Table of distance to the site's neighbours, substitution energy and maximum gap near the Fermi level for sulfur-doped crystals

The data cover 15 sulfur-doped crystals. For each one the table gives the distance to the site's neighbours, substitution energy and maximum gap near the Fermi level. We calculated them with r2SCAN, using the unnamed plane-wave code.

| crystal | crystal structure | defect | mean distance to neighbours (Å) | substitution energy (eV) | max. gap near the Fermi level (eV) |
|---|---|---|---|---|---|
| Sc4AlN5 | I4/m | S-doped, cell of 30 atoms | 2.4182 | 1.377 | 0.709 |
| Sc3Ga2InN6 | P3m1 | S-doped, cell of 48 atoms | 2.3880 | 1.893 | 1.466 |
| ZnGeO3 | Pnma | S-doped, cell of 40 atoms | 2.2346 | 3.966 | 2.180 |
| Ca2SiO4 | I4/mmm | S-doped, cell of 35 atoms | 2.1639 | 6.539 | 4.279 |
| MgSiO3 | Pnma | S-doped, cell of 40 atoms | 2.1907 | 6.601 | 5.077 |
| Ge3As4 | P31c | S-doped, cell of 28 atoms | 2.4385 | 0.080 | 0.237 |
| Sr3Ti2O7 | I4/mmm | S-doped, cell of 48 atoms | 2.3300 | 4.158 | 1.885 |
| AlN | wurtzite | S-doped, cell of 48 atoms | 2.2343 | 5.072 | 4.625 |
| ZnI2 | – | S-doped, sheet, cell of 36 atoms | 2.2850 | 1.442 | 2.511 |
| AlGa3P2N2 | Cm | S-doped, cell of 32 atoms | 2.3949 | 0.007 | 0.903 |
| LuVO4 | I4_1/amd | S-doped, cell of 36 atoms | 2.0494 | 4.056 | 2.505 |
| ZnSnP2 | I-42d | S-doped, cell of 32 atoms | 2.5245 | 0.298 | 0.941 |
| MgTi2O5 | Cmcm | S-doped, cell of 48 atoms | 2.3673 | 4.801 | 2.436 |
| SrSiO3 | cubic perovskite | S-doped, cell of 40 atoms | 2.2621 | 5.510 | 2.976 |
| Ca2PtO4 | Pbam | S-doped, cell of 28 atoms | 2.2703 | 1.692 | 1.201 |

Among these crystals, the maximum gap near the Fermi level of S-doped MgSiO3 is largest, at 5.077 eV. The maximum gap near the Fermi level of S-doped Ge3As4 is smallest, at 0.237 eV. As a rule of thumb, a higher substitution energy comes with a larger maximum gap near the Fermi level in this table. Some crystals do not follow it.

Compare S-doped Sr3Ti2O7 and S-doped ZnI2. S-doped Sr3Ti2O7 has the higher substitution energy, 4.158 eV against 1.442 eV. But its maximum gap near the Fermi level is smaller, 1.885 eV against 2.511 eV. The 3 crystals that contain silicon have a mean maximum gap near the Fermi level of 4.111 eV. The others have a mean of 1.800 eV. Defect energies refer to neutral defects. Any atom added or removed comes from or goes to its pure element.